Calculated density and band gap for crystals that contain scandium

I calculated the density and band gap of 10 crystals that contain scandium with PBEsol in VASP, and the table below lists the results. The column with mean atomic mass is taken from the formula, not from any calculation.

| crystal | density (g/cm³) | mean atomic mass (u) | band gap (eV) |
|---|---|---|---|
| La3ScIn4 (I4mm) | 6.955 | 115 | 0.00 |
| ScAlSb2 (P3m1) | 4.071 | 79 | 0.91 |
| Sc4In2SbAs (P4/mmm) | 5.930 | 76 | 0.00 |
| Sc8Te3Se5 (Imm2) | 5.484 | 71 | 0.00 |
| YScTa2O8 (C2) | 7.505 | 52 | 3.75 |
| La3Sc2TiO9 (Cmmm) | 6.033 | 47 | 0.00 |
| Sc2AlIn3N6 (P31m) | 5.346 | 45 | 1.44 |
| Sc3GaO (Pm-3m) | 4.585 | 44 | 0.00 |
| Sc2Al2In3N7 (R3m) | 6.335 | 42 | 1.67 |
| Sc2GaN3 (Pm) | 4.203 | 34 | 2.42 |

YScTa2O8 has the highest density in the table, 7.505 g/cm³, and ScAlSb2 the lowest, 4.071 g/cm³. There is no clear tendency linking the density to the mean atomic mass among these crystals. Whether all of these crystals can be made is not something these calculations show. Some of them have only been proposed on paper.